**Calculated electron affinity, ionisation energy and band gap of films with (100) faces**

The following table contains calculated values of the electron affinity, ionisation energy and band gap for 10 films with (100) faces. The calculations were carried out in GPAW 26.7.0 with PBEsol.

| crystal | crystal structure | film | electron affinity (eV) | ionisation energy (eV) | band gap (eV) |
|---|---|---|---|---|---|
| KGaF4(100) | I-4m2 | 14.9 Å | 3.865 | 8.55 | 4.7 |
| YPO4(100) | – | 10 Å, O at the surface | 2.296 | 7.30 | 5.0 |
| Na5Br2Cl3(100) | C2/m | 9.1 Å | 2.028 | 6.42 | 4.4 |
| SrCaTi2O6(100) | I-42m | 10.8 Å | 3.710 | 6.33 | 2.6 |
| Al2InAsP2(100) | Imm2 | 6.0 Å | 4.989 | 5.43 | 0.4 |
| Al3SbAs2(100) | Imm2 | 10.3 Å | 4.575 | 5.19 | 0.6 |
| Pb4TeSe3(100) | C2/m | 7.1 Å | 4.922 | 5.15 | 0.2 |
| Ga5Sb4As(100) | I-4 | 9.5 Å | 4.119 | 4.96 | 0.8 |
| Tl2FeGeTe4(100) | I-42m | 12.3 Å | 4.646 | 4.80 | 0.2 |
| In3SbAsP(100) | Imm2 | 8.7 Å | 4.063 | 4.70 | 0.6 |

The smallest electron affinity is obtained for Na5Br2Cl3(100), with 2.028 eV, and the largest for Al2InAsP2(100), with 4.989 eV. A larger electron affinity tends to go with a smaller band gap in this table. Al2InAsP2(100) and Tl2FeGeTe4(100) run against this tendency. Although Al2InAsP2(100) has the larger electron affinity (4.989 eV, compared with 4.646 eV for Tl2FeGeTe4(100)), its band gap of 0.4 eV is larger than the 0.2 eV of Tl2FeGeTe4(100).